## Static permittivity, mean nearest-neighbour distance, electronic permittivity and band gap of crystals of two elements

The static permittivity, mean nearest-neighbour distance, electronic permittivity and band gap of 8 crystals of two elements were calculated with PBE+D3(BJ) in the unnamed code and are gathered in the table that follows.

```
crystal  structure  static relative permittivity  mean nearest-neighbour distance (Å)  electronic relative permittivity  band gap (eV)
HfS2     CdI2 type                            30                                2.541                              9.04          0.850
V2O5          Pmmn                            18                                1.696                              5.42          1.848
MoSe2     P6_3/mmc                            15                                2.526                             14.32          0.737
WS2            R3m                            12                                2.407                             11.80          0.903
PbF4        I4/mmm                            10                                2.065                              2.98          1.984
SnCl4         C2/c                             8                                2.414                              3.45          2.200
HfCl4         P2/c                             6                                2.383                              3.22          3.964
BeI2          Ibam                             5                                2.412                              3.94          3.784
```

There is a broad tendency for the static permittivity to move opposite to the band gap, so that a larger band gap mostly comes with a lower static permittivity. Compare HfS2 with MoSe2. The former has the larger band gap, 0.850 eV against 0.737 eV, but its static permittivity is higher, 30 against 15. Of the crystals in the table, HfCl4 has the largest band gap, at 3.964 eV, and MoSe2 has the smallest, at 0.737 eV.